**Computed band gaps across crystals that contain strontium**

For this exercise we computed the band gaps of 15 crystals that contain strontium with PW91, using FLEUR MaX-R8.1, and collected the results in the following table. Before these calculations, all structures were relaxed with a different method, PBEsol. The mean atomic mass in the table is not a result of the calculations, since it follows directly from the chemical formula.

<table>
<tr><th>crystal</th><th>mean atomic mass (u)</th><th>band gap (eV)</th></tr>
<tr><td>SrTi2SnO6 (P4/mmm)</td><td>39.81</td><td>1.53</td></tr>
<tr><td>SrHCl (P6_3/mmc)</td><td>41.36</td><td>3.65</td></tr>
<tr><td>Sr2ZrOsO6 (P4/mmm)</td><td>55.27</td><td>0.00</td></tr>
<tr><td>SrLiAl3P4 (P-43m)</td><td>33.27</td><td>1.43</td></tr>
<tr><td>SrO (rock salt)</td><td>51.81</td><td>3.32</td></tr>
<tr><td>SrTiO3 (I4/mcm)</td><td>36.70</td><td>1.99</td></tr>
<tr><td>SrCaHg4Bi4 (P2/m)</td><td>176.60</td><td>0.00</td></tr>
<tr><td>Sr3PbO (Pm-3m)</td><td>97.21</td><td>0.00</td></tr>
<tr><td>Sr3CaF8 (Pm-3m)</td><td>37.91</td><td>7.02</td></tr>
<tr><td>SrZn2As2 (P-3m1)</td><td>73.64</td><td>0.33</td></tr>
<tr><td>BaSrHg10 (P6/mmm)</td><td>185.90</td><td>0.00</td></tr>
<tr><td>SrCuP (P6_3/mmc)</td><td>60.71</td><td>0.00</td></tr>
<tr><td>SrCu2Ge2 (I4/mmm)</td><td>71.99</td><td>0.00</td></tr>
<tr><td>Sr3LaTa3O12 (R3m)</td><td>59.82</td><td>3.34</td></tr>
<tr><td>SrCaCd4Bi4 (P2/m)</td><td>141.33</td><td>0.00</td></tr>
</table>

If you plot the mean atomic mass against the band gap, most points follow a falling trend, so a larger band gap usually means a lower mean atomic mass. You can see an exception in SrHCl and SrLiAl3P4: SrHCl has the larger band gap of the two, 3.65 eV compared with 1.43 eV, and still its mean atomic mass (41.36 u) is higher than that of SrLiAl3P4 (33.27 u). Compare also SrZn2As2 with Sr2ZrOsO6. Although SrZn2As2 has the larger band gap, 0.33 eV as opposed to 0.00 eV, the mean atomic mass of SrZn2As2 is higher: 73.64 u against 55.27 u for Sr2ZrOsO6.